**Maximum atomic spin moment and gap between filled and empty levels of carbon-doped crystals, a worked exercise**

We begin with a table of 9 carbon-doped crystals, giving the maximum atomic spin moment and gap between filled and empty levels of each as calculated with PBE in the program CP2K 2026.2. It should be borne in mind that the atomic positions and cell shapes come from a prior relaxation with PBEsol.

| crystal | crystal structure | defect | max. spin moment of an atom (μB) | gap between filled and empty levels (eV) |
|---|---|---|---|---|
| Ge3Sn3N8 | P-6 | C-doped, cell of 28 atoms | 0.81 | 0.46 |
| AlN | zinc blende | C-doped, cell of 32 atoms | 0.49 | 0.00 |
| Si3Ge3N8 | P-6 | C-doped, cell of 28 atoms | 0.77 | 0.57 |
| GaAl3N4 | P-43m | C-doped, cell of 32 atoms | 0.47 | 0.00 |
| Si3N4 | P31c | C-doped, cell of 28 atoms | 0.85 | 1.27 |
| Hf3Si3N8 | R3 | C-doped, cell of 28 atoms | 0.83 | 1.03 |
| TiSi5N8 | Pm | C-doped, cell of 28 atoms | 0.79 | 0.42 |
| Si2GeN4 | Pm | C-doped, cell of 28 atoms | 0.87 | 0.77 |
| Zr3Si3N8 | R3 | C-doped, cell of 28 atoms | 0.76 | 0.96 |

As a general tendency, where the maximum atomic spin moment is larger, the gap between filled and empty levels is larger too. Compare C-doped Ge3Sn3N8 with C-doped Zr3Si3N8: C-doped Ge3Sn3N8 has the larger maximum atomic spin moment, 0.81 μB as against 0.76 μB, and yet its gap between filled and empty levels (0.46 eV) is smaller than that of C-doped Zr3Si3N8 (0.96 eV). A further case runs against the trend. For C-doped Si2GeN4 the maximum atomic spin moment is 0.87 μB and for C-doped Hf3Si3N8 it is 0.83 μB, so C-doped Si2GeN4 has the larger maximum atomic spin moment. Even so, the gap between filled and empty levels of C-doped Si2GeN4, 0.77 eV, is smaller than the 1.03 eV of C-doped Hf3Si3N8. Taking the 6 crystals that contain silicon on their own, we find a mean gap between filled and empty levels of 0.84 eV. For the remainder the mean is 0.15 eV.